### Calculated maximum atomic spin moment, density of states near the Fermi level and work function for films with (110) faces

For 6 films with (110) faces, the maximum atomic spin moment, density of states near the Fermi level and work function were calculated with PBE using CP2K, and the results are given below. All structures used here had been relaxed beforehand with LDA.

```
crystal          crystal structure                    film  max. spin moment of an atom (μB)  DOS within 0.2 eV of the Fermi level (states/eV per atom)  work function (eV)
Fe2CoNi(110)                P4/mmm                   6.1 Å                               2.9                                                        0.9               4.867
MnAl2Ni(110)                P4/mmm                   5.9 Å                               3.2                                                        0.7               4.822
MnZn2Ni(110)                P4/mmm                   7.4 Å                               3.8                                                        0.7               4.395
MnCrGe2(110)               Heusler                   8.2 Å                               3.0                                                        0.6               4.591
MnZnS2(110)                      –  7 Å, Mn at the surface                               4.5                                                        0.2               4.216
MnZn3Sn2S6(110)                  –  7 Å, Sn at the surface                               4.4                                                        0.1               3.763
```

The calculated density of states near the Fermi level was highest for Fe2CoNi(110) (0.9 states/eV per atom) and lowest for MnZn3Sn2S6(110) (0.1 states/eV per atom). Crystals with a larger work function mostly had a higher density of states near the Fermi level as well. MnCrGe2(110) and MnZn2Ni(110) did not follow this tendency. MnCrGe2(110) had the larger work function of the two (4.591 eV against 4.395 eV), but its density of states near the Fermi level of 0.6 states/eV per atom was lower than the 0.7 states/eV per atom of MnZn2Ni(110). The 3 crystals that contain nickel had a mean density of states near the Fermi level of 0.8 states/eV per atom, the others one of 0.3 states/eV per atom.